Outward shift of the neighbours and defect formation energy of point defects in crystals that contain antimony

Here you will find 11 point defects in crystals that contain antimony, each with its outward shift of the neighbours and defect formation energy as calculated in VASP 6.6.1 at the r2SCAN level.

| crystal | crystal structure | defect | mean outward shift of neighbours (Å) | defect formation energy (eV) |
|---|---|---|---|---|
| MgSb2O6 | P4_2/mnm | Mg vacancy, cell of 35 atoms | 0.06 | 10.8 |
| Ga5Sb2As3 | Cm | As vacancy (site 1 of 3), cell of 29 atoms | −0.20 | 3.5 |
| PtSb2 | Pa-3 | Pt-on-Sb antisite, cell of 24 atoms | −0.04 | 3.3 |
| AlGaInSb2P | C222_1 | P vacancy, cell of 23 atoms | −0.09 | 3.0 |
| CaGa2Sb2 | R-3m | Ca vacancy, cell of 34 atoms | −0.04 | 2.6 |
| AlGaIn2SbAs3 | Pm | Sb vacancy, cell of 31 atoms | −0.21 | 2.0 |
| Ga6Bi5Sb | Pmm2 | Ga vacancy (site 2 of 4), cell of 23 atoms | −0.31 | 1.5 |
| Ga2In3Sb2As3 | R3m | As-on-In antisite (next to 1 As and 3 Sb), cell of 30 atoms | −0.02 | 1.4 |
| NaCdSb | Pnma | Cd vacancy, cell of 23 atoms | −0.02 | 1.3 |
| BiSbO4 | C2/c | Sb-on-Bi antisite, cell of 36 atoms | −0.02 | −0.1 |
| Al3In3Sb4As2 | P3m1 | As-on-Sb antisite (site 2 of 4), cell of 48 atoms | −0.12 | −0.4 |

- Knowing the defect formation energy of a crystal in this table tells you little about its outward shift of the neighbours.
- The Mg vacancy in MgSb2O6 has the largest outward shift of the neighbours in the table, at 0.06 Å, and the Ga vacancy in Ga6Bi5Sb the smallest, at −0.31 Å.
- Splitting the table helps here: 6 crystals contain gallium, with a mean outward shift of the neighbours of −0.14 Å, against −0.03 Å for the others.

Defect energies are given for neutral defects, with atoms exchanged with the pure elements.